Results for point defects in crystals that contain chromium: outward shift of the neighbours and maximum shift of a host atom

For each of 8 point defects in crystals that contain chromium, the table gives the outward shift of the neighbours and maximum shift of a host atom as calculated with PBEsol in Quantum ESPRESSO 7.5.

| crystal | crystal structure | defect | mean outward shift of neighbours (Å) | max. shift of a host atom (Å) |
|---|---|---|---|---|
| LiTiCrO4 | Imma | Li-on-Cr antisite, cell of 28 atoms | 0.10 | 0.15 |
| CuCrO2 | C2/m | Cr-on-Cu antisite, cell of 32 atoms | 0.06 | 0.07 |
| CrMoN2 | P3m1 | N vacancy (site 4 of 4), cell of 31 atoms | 0.05 | 0.12 |
| MgCrO4 | Cmcm | Mg-on-Cr antisite, cell of 36 atoms | 0.04 | 0.69 |
| CsRbKCrF6 | F-43m | Cs-on-Rb antisite, cell of 40 atoms | 0.03 | 0.04 |
| CrAlFe2 | Heusler | Cr-on-Fe antisite, cell of 32 atoms | -0.01 | 0.05 |
| NaCrO2 | C2/m | Cr-on-Na antisite, cell of 32 atoms | -0.03 | 0.04 |
| Li4CrMoO8 | Amm2 | Cr-on-Li antisite (site 2 of 3), cell of 28 atoms | -0.11 | 0.25 |

I see no clear connection between the maximum shift of a host atom and the outward shift of the neighbours of these crystals. At the top of the outward shift of the neighbours range is the Li-on-Cr antisite in LiTiCrO4 with 0.10 Å, and at the bottom is the Cr-on-Li antisite in Li4CrMoO8 with -0.11 Å.